Films with (010) faces: surface energy, ionisation energy, band gap and electron affinity

The surface energy, ionisation energy, band gap and electron affinity of 16 films with (010) faces are shown below. They were computed with GPAW 26.7.0 at the PBEsol level.

```
crystal	crystal structure	film	surface energy (J/m²)	ionisation energy (eV)	band gap (eV)	electron affinity (eV)
CsPbI3(010)	Pnma	4.8 Å	0.1	6.0	3.1	2.890
BaSnS2(010)	P2_1/c	18.1 Å	0.2	3.7	1.7	2.051
ZnCd3Te4(010)	Cm	9.0 Å	0.2	5.4	1.7	3.647
InBiS3(010)	P2_1/m	3.9 Å	0.3	5.9	2.1	3.832
BiSbTe2Se(010)	Cm	4.3 Å	0.3	4.8	1.2	3.647
PtI2(010)	P2_1/c	12.8 Å	0.4	5.5	0.4	5.056
Li3AuS2(010)	Ibam	16.9 Å	0.6	4.1	2.0	2.119
TaVCdO6(010)	Cm	3.7 Å	0.7	7.5	2.6	4.865
ZrTiS4(010)	P2_1/m	5.5 Å	0.9	6.1	0.5	5.643
AlGa5P6(010)	Cm	5.8 Å	1.0	5.5	0.3	5.157
GeSnO4(010)	Cmmm	6.6 Å	1.0	7.7	1.3	6.377
HfTiO4(010)	Pc	9.4 Å	1.1	7.6	3.0	4.662
RuAs2(010)	Pnnm	12.3 Å	1.7	5.1	0.2	4.864
ScAlN2(010)	Cm	5.1 Å	1.8	4.3	1.8	2.446
TiO2(010)	P2_1/c	7.3 Å	2.0	5.7	1.9	3.819
Si2GeN4(010)	P2_1/m	4.5 Å	2.7	6.0	0.7	5.230
```

Crystals with a larger electron affinity mostly have a higher ionisation energy as well. The tendency does not hold for RuAs2(010) and CsPbI3(010). The electron affinity of RuAs2(010) is larger: 4.864 eV against 2.890 eV. But its ionisation energy is lower: 5.1 eV against 6.0 eV.

The comparison of AlGa5P6(010) with HfTiO4(010) also runs against the tendency. The electron affinity of AlGa5P6(010) is 5.157 eV, and that of HfTiO4(010) is 4.662 eV. The ionisation energy of AlGa5P6(010), however, is lower, at 5.5 eV compared with 7.6 eV. Averaged over the 4 crystals that contain oxygen, the ionisation energy is 7.1 eV. Averaged over the others, it is 5.2 eV. The ionisation energy ranges from 3.7 eV for BaSnS2(010) to 7.7 eV for GeSnO4(010).